### Calculated density of states near the Fermi level and Fermi velocity of crystals of two elements

The following table collects density of states near the Fermi level and Fermi velocity for 11 crystals of two elements. These are calculated values, obtained with r2SCAN+SOC using the unnamed code. These calculations start from structures that had been relaxed with r2SCAN, not with the method used for the values themselves. Unlike the other columns, the mean atomic mass does not come from the calculations but from the formula of each crystal.

| crystal | structure | mean atomic mass (u) | DOS within 0.2 eV of the Fermi level (states/eV per atom) | mean Fermi velocity (×10⁵ m/s) |
|---|---|---|---|---|
| TiPd | Pmma | 77.1 | 1.047 | 3.203 |
| InPt3 | Cu3Au type | 175.0 | 0.694 | 3.594 |
| ScTe | NiAs type | 86.3 | 0.714 | 3.608 |
| PtRu3 | Imm2 | 124.6 | 1.042 | 3.864 |
| Cu2Ir | I4/mmm | 106.4 | 0.657 | 4.106 |
| Ti2Pd | I4/mmm | 67.4 | 0.589 | 4.478 |
| RuMo | WC type | 98.5 | 0.842 | 5.254 |
| Ta2F | Fmmm | 127.0 | 0.536 | 5.258 |
| NbIr | P4/mmm | 142.6 | 0.779 | 6.198 |
| TlBi | zinc blende | 206.7 | 0.169 | 6.877 |
| AgAu3 | I4/mmm | 174.7 | 0.269 | 12.177 |

If we compare the Fermi velocity with the density of states near the Fermi level, we see a general tendency for a higher Fermi velocity to come with a lower density of states near the Fermi level. We should not read too much into this tendency. For RuMo the Fermi velocity is 5.254 ×10⁵ m/s and for InPt3 it is 3.594 ×10⁵ m/s, so RuMo has the higher Fermi velocity. Its density of states near the Fermi level, however, is higher, at 0.842 states/eV per atom against 0.694 states/eV per atom. Among the crystals in the table, AgAu3 has the highest Fermi velocity (12.177 ×10⁵ m/s), and TiPd has the lowest Fermi velocity (3.203 ×10⁵ m/s).